**Table of maximum shift of a host atom and outward shift of the neighbours for point defects in crystals that contain titanium**

For each of 8 point defects in crystals that contain titanium, the table gives the maximum shift of a host atom and outward shift of the neighbours as calculated with SevenNet-l3i5+D3(BJ) in SevenNet.

| crystal | crystal structure | defect | max. shift of a host atom (Å) | mean outward shift of neighbours (Å) |
|---|---|---|---|---|
| ZrTi3O8 | P1 | O vacancy (site 8 of 8), cell of 23 atoms | 0.5 | 0.085 |
| Zr2HfTiO8 | I-4 | Zr vacancy (4-fold site), cell of 23 atoms | 0.5 | 0.223 |
| TiSiC2 | P6_3mc | Ti vacancy, cell of 31 atoms | 0.5 | 0.082 |
| TiO2 | P4_2/mnm | Ti vacancy, cell of 23 atoms | 0.2 | 0.098 |
| TiSnS4 | P-3m1 | S-on-Sn antisite, −1.2% biaxial strain in the (0001) plane, cell of 24 atoms | 0.1 | -0.131 |
| MgTiO3 | R-3 | Ti-on-Mg antisite, cell of 40 atoms | 0.1 | -0.053 |
| TiSn2Se5S | P3m1 | S-on-Se antisite (site 4 of 5), cell of 36 atoms | 0.1 | -0.058 |
| ZrHf2TiO8 | P-42m | Zr-on-Hf antisite, cell of 24 atoms | 0.0 | 0.018 |

Where the maximum shift of a host atom is larger, the outward shift of the neighbours is mostly larger too. An exception to this is the Ti vacancy in TiSiC2. Its maximum shift of a host atom (0.5 Å) is larger than that of the Ti vacancy in TiO2 (0.2 Å), yet its outward shift of the neighbours (0.082 Å) is smaller than the 0.098 Å of the Ti vacancy in TiO2.